## Calculated density and volume per atom of crystals that contain tin

The table lists the density and volume per atom of 16 crystals that contain tin, calculated with MACE-MPA-0 in MACE. The mean atomic mass is not a calculated quantity. It follows directly from the chemical formula.

```
crystal      structure  density (g/cm³)  mean atomic mass (u)  volume per atom (Å³)
K2SnI6          P4/mnc              4.0                   106                 44.62
GeSnO4              P2              4.3                    43                 16.44
Si3Ge4Sn          P3m1              4.4                    62                 23.52
SiSn                Cm              4.5                    73                 27.22
Si7Sn9            P3m1              4.6                    79                 28.39
Si3SnO8           P2/m              5.0                    28                  9.12
MgCdSn2O4         Imm2              5.1                    55                 17.78
La3Sn4            Cmcm              6.8                   127                 31.05
BaSnO3            Imma              6.9                    61                 14.65
LaGdGe2Sn2       I-4m2              7.1                   113                 26.53
Nb4SiGe2Sn3       Imm2              7.1                    90                 21.10
HfSn3O8          I-42m              7.8                    55                 11.73
MnSn2             Fddd              8.0                    97                 20.33
CrSn2             Fddd              8.0                    96                 20.08
Ni3Sn             Pmmn              9.5                    74                 12.93
LuAuSn          P6_3mc             11.8                   164                 23.00
```

The volume per atom ranges from 9.12 Å³ for Si3SnO8 to 44.62 Å³ for K2SnI6. The data show a general trend of volume per atom rising with mean atomic mass. MnSn2 deviates from this trend: its mean atomic mass (97 u) exceeds that of SiSn (73 u), yet its volume per atom (20.33 Å³) is smaller than that of SiSn (27.22 Å³). A further deviation occurs for CrSn2 and Si3Ge4Sn. With mean atomic mass values of 96 u and 62 u, CrSn2 has the higher mean atomic mass, yet its volume per atom (20.08 Å³) is smaller than that of Si3Ge4Sn (23.52 Å³).

These calculations do not establish whether all of these crystals can be synthesised. Some are known only as computed structures.